Here you will find 16 films that contain oxygen, each with its minimum direct gap, ionisation energy and electron affinity. None of these values are measured. They come from HSE06 calculations run in the unnamed plane-wave code. All crystal structures were first relaxed with r2SCAN, and the calculations were then done on those structures.

| crystal | crystal structure | film | minimum direct gap (eV) | ionisation energy (eV) | electron affinity (eV) |
|---|---|---|---|---|---|
| WO3(11-20) | P6/mmm | 12.4 Å | 2.2 | 8.051 | 6.2 |
| AuO(001) | C2/c | 5.1 Å | 0.8 | 6.504 | 5.7 |
| CaRu2O6(11-20) | P-31m | 5.2 Å | 0.7 | 5.332 | 4.6 |
| LuVO4(110) | I4_1/amd | 7.5 Å | 4.2 | 8.605 | 4.4 |
| CuPbAsO4(001) | P-1 | 15.0 Å | 2.9 | 7.212 | 4.4 |
| ZrTiO4(110) | C2/m | 11.0 Å | 4.9 | 8.067 | 3.2 |
| ScGaCu2O4(11-20) | P-3m1 | 7.7 Å | 2.4 | 4.943 | 2.6 |
| LiNbO2(11-20) | P6_3/mmc | 4.3 Å | 0.7 | 3.233 | 2.6 |
| ThHfSi2O8(100) | I-4m2 | 6.9 Å | 5.8 | 8.098 | 2.5 |
| ZrO2(101) | P4_2/nmc | 11.8 Å | 5.4 | 7.761 | 2.5 |
| Sr2Ca2BiSbO(100) | I4mm | 9.5 Å | 0.4 | 2.844 | 2.4 |
| NaCoO2(11-20) | R-3m | 10.1 Å | 2.6 | 4.883 | 2.4 |
| BaSrCa2Sb2O(100) | I4mm | 9.6 Å | 0.7 | 2.732 | 2.1 |
| Th2CeO6(001) | Immm | 17.5 Å | 3.3 | 5.236 | 2.0 |
| KLaTiO4(100) | P4/nmm | 3.8 Å | 5.1 | 6.195 | 1.3 |
| Li2MgZrO4(100) | I-4m2 | 4.2 Å | 5.1 | 6.260 | 1.2 |

Of the crystals listed, ThHfSi2O8(100) has the largest minimum direct gap (5.8 eV) and Sr2Ca2BiSbO(100) the smallest (0.4 eV). As a rule, the ionisation energy is higher where the minimum direct gap is larger. This is a tendency, not a strict law. Compare KLaTiO4(100) with WO3(11-20). Although KLaTiO4(100) has the larger minimum direct gap (5.1 eV, against 2.2 eV), its ionisation energy of 6.195 eV is lower than the 8.051 eV of WO3(11-20). The mean minimum direct gap is 0.6 eV among the 3 crystals that contain calcium and 3.5 eV among the others.